### Calculated Young's modulus and Poisson's ratio of crystals of space group P4/mmm

Below are 10 crystals of space group P4/mmm. The Young's modulus and Poisson's ratio in the table come from EAM calculations run in LAMMPS 22 Jul 2025. The calculations do not produce the mean atomic mass. It is taken from the formula.

```
crystal	Young's modulus (GPa)	Poisson's ratio	mean atomic mass (u)
Fe3Pd2Pt	153.8	0.361	95.9
TiFe2Mo	196.9	0.302	63.9
CuPt	143.2	0.377	129.3
FeNiPt2	151.7	0.381	126.2
Zr2CuPt	104.1	0.368	110.3
Fe4CoPt5	163.2	0.375	125.8
Fe5Co4Ni	168.0	0.339	57.4
WMo	359.3	0.293	139.9
CoCu	162.6	0.315	61.2
Fe2Pd9Pt	162.7	0.364	105.4
```

There is a tendency for the Young's modulus to be lower where the Poisson's ratio is higher. Fe4CoPt5 has a higher Poisson's ratio than Fe3Pd2Pt (0.375 vs. 0.361), yet the Young's modulus of Fe4CoPt5 is higher: 163.2 GPa vs. 153.8 GPa.